Calculations with GPAW 26.7.0 at the PBE level furnish the Drude plasma energy and formation energy of the 7 crystals of space group Immm that contain boron collected in the following table. The mean atomic mass requires no calculation, being determined by the composition.

```
crystal	Drude plasma energy (eV)	mean atomic mass (u)	formation energy (eV/atom)
ScTiB4	4.941	23	-0.939
YZrB4	4.954	37	-0.786
HfTiB4	4.029	45	-1.004
HfVB4	5.018	45	-0.794
TaVB4	5.938	46	-0.684
ZrHfB4	4.451	52	-1.021
TaNbB4	8.120	53	-0.704
```

The Drude plasma energy and the formation energy broadly rise together: where the one is higher, the other is usually higher as well. Compare HfVB4 with YZrB4. With 5.018 eV against 4.954 eV, HfVB4 has a higher Drude plasma energy, yet its formation energy of −0.794 eV/atom is lower than the −0.786 eV/atom of YZrB4. A mean Drude plasma energy of 4.499 eV is found for the 3 crystals that contain hafnium, and one of 5.988 eV for the remaining crystals.